Calculations with HSE06@PBE in GPAW 26.7.0 supply the electron affinity, band gap and ionisation energy of the 12 films with (001) faces gathered in the following table. Prior to the calculations, PBEsol was used to relax the crystal structures.

```
crystal        crystal structure    film  electron affinity (eV)  band gap (eV)  ionisation energy (eV)
KF(001)                rock salt   5.3 Å                    0.71           7.06                    7.77
NaClO3(001)               P2_1/m  18.7 Å                    1.06           6.78                    7.85
ZrSiO4(001)               I4_1/a   5.2 Å                    2.40           6.29                    8.69
NaZnF3(001)                 Pnma  10.8 Å                    3.06           6.18                    9.25
CsSrBr3(001)                Pnma   8.1 Å                    1.92           5.30                    7.21
MgZr2O5(001)                Cmcm   5.2 Å                    1.62           5.06                    6.68
MgGeO3(001)                 C2/m  18.7 Å                    3.39           4.39                    7.79
Mg5Zn2O7(001)               C2/m  13.2 Å                    2.22           3.70                    5.92
SrZnO2(001)                 Pnma  16.9 Å                    3.02           3.69                    6.71
HfSO(001)                  P2_13  11.3 Å                    2.43           3.31                    5.74
MgSn2O5(001)                Cmcm  15.3 Å                    5.22           2.66                    7.88
SnO2(001)                 rutile   4.8 Å                    5.60           2.02                    7.62
```

Across the table, the band gap is largest for KF(001) (7.06 eV) and smallest for SnO2(001) (2.02 eV). A larger electron affinity is, for the most part, accompanied by a smaller band gap.

Against this tendency, NaZnF3(001) has a larger electron affinity than Mg5Zn2O7(001) (3.06 eV against 2.22 eV) but a larger band gap (6.18 eV against 3.70 eV). Despite almost equal electron affinities, 2.40 eV for ZrSiO4(001) and 2.43 eV for HfSO(001), the two differ clearly in band gap: 6.29 eV against 3.31 eV. On average, the band gap is 4.21 eV for the 9 crystals that contain oxygen, against 6.18 eV for the rest.